Using VASP and the PBEsol method, we computed the outward shift of the neighbours and maximum shift of a host atom for 8 point defects in crystals that contain antimony, and the table gathers them in one place.

<table>
<tr><th>crystal</th><th>crystal structure</th><th>defect</th><th>mean outward shift of neighbours (Å)</th><th>max. shift of a host atom (Å)</th></tr>
<tr><td>InSb3Te6</td><td>–</td><td>Te vacancy (site 1 of 6), sheet, cell of 19 atoms</td><td>0.12</td><td>0.24</td></tr>
<tr><td>BiSb3Te6</td><td>–</td><td>Sb-on-Te antisite (site 2 of 6), sheet, cell of 20 atoms</td><td>-0.08</td><td>0.12</td></tr>
<tr><td>BeAuSb</td><td>Cmc2_1</td><td>Au-on-Sb antisite, cell of 24 atoms</td><td>-0.09</td><td>0.35</td></tr>
<tr><td>SrZn2Sb2</td><td>P-3m1</td><td>Sr vacancy, cell of 29 atoms</td><td>-0.11</td><td>0.11</td></tr>
<tr><td>In2SbAs</td><td>R3m</td><td>As-on-Sb antisite (site 2 of 2), cell of 32 atoms</td><td>-0.12</td><td>0.13</td></tr>
<tr><td>Al3Sb2As</td><td>Imm2</td><td>Sb vacancy, cell of 29 atoms</td><td>-0.35</td><td>0.70</td></tr>
<tr><td>Al7Sb3As4</td><td>R3m</td><td>Al vacancy (site 2 of 7), cell of 41 atoms</td><td>-0.38</td><td>0.43</td></tr>
<tr><td>Ga3SbAsP</td><td>P3m1</td><td>Ga vacancy (next to 3 P and 1 Sb), cell of 23 atoms</td><td>-0.50</td><td>2.07</td></tr>
</table>

Of all the crystals in the table, the Te vacancy in InSb3Te6 has the largest outward shift of the neighbours, at 0.12 Å, and the Ga vacancy in Ga3SbAsP has the smallest, at -0.50 Å. The outward shift of the neighbours and the maximum shift of a host atom are broadly linked in an inverse way, in that crystals with a larger outward shift of the neighbours mostly show a smaller maximum shift of a host atom. The tendency does not hold everywhere. Compared with the Sr vacancy in SrZn2Sb2, the Te vacancy in InSb3Te6 has a larger outward shift of the neighbours (0.12 Å against -0.11 Å) but a larger maximum shift of a host atom (0.24 Å against 0.11 Å).